# Crystals of space group Pm that contain tin: mean nearest-neighbour distance and lattice parameter b

For 12 crystals of space group Pm that contain tin, we calculated the mean nearest-neighbour distance and lattice parameter b with GFN1-xTB in tblite 0.8.0, and the results are collected in the table below.

| crystal | mean nearest-neighbour distance (Å) | b (Å) |
|---|---|---|
| SiGe10Sn4C | 2.3993 | 3.975 |
| Si16Ge2SnPb | 2.4373 | 4.028 |
| Si5Sn | 2.4306 | 4.029 |
| Si2GeSn | 2.4381 | 4.075 |
| Si4Ge11Sn | 2.4668 | 4.089 |
| Si3Ge4Sn | 2.4666 | 4.092 |
| SiGe10Sn | 2.4904 | 4.125 |
| Si3Ge11Sn2 | 2.4838 | 4.125 |
| SiGe2Sn | 2.4806 | 4.165 |
| Si5Sn7 | 2.5469 | 4.210 |
| Si3GeSn4 | 2.5251 | 4.220 |
| Ge6SnPb | 2.5279 | 4.257 |

Of all entries, Si5Sn7 has the largest mean nearest-neighbour distance (2.5469 Å) and SiGe10Sn4C the smallest (2.3993 Å). A larger mean nearest-neighbour distance is, for most entries, accompanied by a larger lattice parameter b. One departure from this trend involves SiGe10Sn and SiGe2Sn: although the mean nearest-neighbour distance of SiGe10Sn is larger (2.4904 Å versus 2.4806 Å), its lattice parameter b, 4.125 Å, is smaller than that of SiGe2Sn, 4.165 Å.